### Calculated maximum atomic spin moment and Fermi velocity for crystals that contain nickel

The table lists maximum atomic spin moment and Fermi velocity for 18 crystals that contain nickel, calculated with PBE in SIESTA 5.4.2. Unlike the other columns, the mean atomic mass needs no calculation: the formula fixes it.

```
crystal     structure  max. spin moment of an atom (μB)  mean atomic mass (u)  mean Fermi velocity (×10⁵ m/s)
AlNi2Ag          P3m1                              0.43                  63.1                             2.4
NiAu             C2/m                              0.48                 127.8                             2.2
Ni3Pd           Fm-3m                              0.70                  70.6                             2.3
Ni2Pt       CdI2 type                              0.75                 104.2                             2.8
Ni2PdPt          P2/m                              0.85                 104.7                             2.5
AlCoNiRu        F-43m                              1.14                  61.4                             1.8
AlCoNiIr        F-43m                              1.33                  84.2                             2.6
NiO       zinc blende                              1.55                  37.3                             2.3
CoNiRu           P3m1                              1.56                  72.9                             2.9
CoNiCu           P3m1                              1.66                  60.4                             3.0
CoNiCu2          P3m1                              1.69                  61.2                             3.1
Co2NiIr          P3m1                              1.75                  92.2                             2.6
FeCo2Ni          P3m1                              2.54                  58.1                             3.2
FeNi2Mo        P4/mmm                              2.69                  67.3                             3.4
CrFeNiPt         P4mm                              2.84                  90.4                             2.8
MnFeNiCu         Pmmm                              3.10                  58.3                             3.3
MnNiPtRu         Pmmm                              3.14                 102.4                             2.9
MnGaNi2        I4/mmm                              3.28                  60.5                             4.7
```

Of all entries, MnGaNi2 has the highest Fermi velocity at 4.7 ×10⁵ m/s, while AlCoNiRu has the lowest at 1.8 ×10⁵ m/s. Crystals with a larger maximum atomic spin moment mostly have a higher Fermi velocity. The comparison between AlCoNiRu and AlNi2Ag breaks the pattern. The maximum atomic spin moment is 1.14 μB for AlCoNiRu and 0.43 μB for AlNi2Ag, but the Fermi velocity of AlCoNiRu, 1.8 ×10⁵ m/s, is lower than the 2.4 ×10⁵ m/s found for AlNi2Ag. The 3 crystals that contain manganese have a mean Fermi velocity of 3.6 ×10⁵ m/s. The others average 2.7 ×10⁵ m/s. Calculations like these leave open whether each crystal can be made. A few have never existed outside of paper.